### Computed band gaps, crystals of two elements

For 12 crystals of two elements, band gaps were calculated with GLLB-SC, using GPAW. The results are collected below. Structure relaxation had been done beforehand with r2SCAN. Mean atomic mass follows from the formula alone and is not a result of the calculations.

```
crystal     structure  mean atomic mass (u)  band gap (eV)
Rb2Te    antifluorite                   100            4.9
CaI2           rutile                    98            6.0
Au2O3            Fdd2                    88            2.0
BiCl3       ReO3 type                    79            2.4
CdS       zinc blende                    72            2.3
AgCl        rock salt                    72            2.4
SiGe7           P-4m2                    67            0.4
ZnS         NiAs type                    49            0.9
GaN         rock salt                    42            1.8
TiO2           P6_222                    27            5.9
CaF2            P-62m                    26           12.8
Mg2Si    antifluorite                    26            0.6
```

No crystal in the table exceeds the band gap of CaF2, 12.8 eV, and none falls below that of SiGe7, 0.4 eV. No consistent trend connects the mean atomic masses to the band gaps in this set.